For 12 crystals of space group P4/mmm, the density, formation energy and mean nearest-neighbour distance were calculated with r2SCAN, using VASP 6.6.1. The values are collected below. The mean atomic mass is read off the formula, so it does not depend on the calculations.

```
crystal     mean atomic mass (u)  density (g/cm³)  formation energy (eV/atom)  mean nearest-neighbour distance (Å)
NiPt2Sn                   141.89           15.499                      −0.351                                2.776
Nb3Co2Cu                   76.69            8.990                       0.068                                2.661
BaSr2Pb3O9                 71.88            7.731                      −1.872                                2.297
ScAl2InAs4                 64.18            5.273                      −0.495                                2.713
CsZn4AsN2                  62.17            5.889                      −0.033                                2.324
WMoS6                      59.02            3.867                      −0.039                                2.327
SrCaHf2O6                  58.07            7.062                      −3.654                                2.207
LuTi2BiO6                  57.57            8.019                      −2.653                                2.099
BaSr2Sn3O9                 54.18            6.579                      −2.487                                2.207
BaMgSn2O6                  49.50            6.150                      −2.090                                2.191
Ca2ScTaO6                  40.21            5.162                      −3.358                                2.107
Ca6SiGeO2                  37.32            2.964                      −1.694                                2.550
```

As a tendency, the crystals with the higher formation energies are also those with the larger mean nearest-neighbour distances, with some exceptions. This does not hold for CsZn4AsN2 against ScAl2InAs4. With −0.033 eV/atom its formation energy is higher than the −0.495 eV/atom of ScAl2InAs4, but its mean nearest-neighbour distance is smaller: 2.324 Å compared with 2.713 Å. The mean formation energy is −2.544 eV/atom for the 7 crystals that contain oxygen and −0.170 eV/atom for those that do not.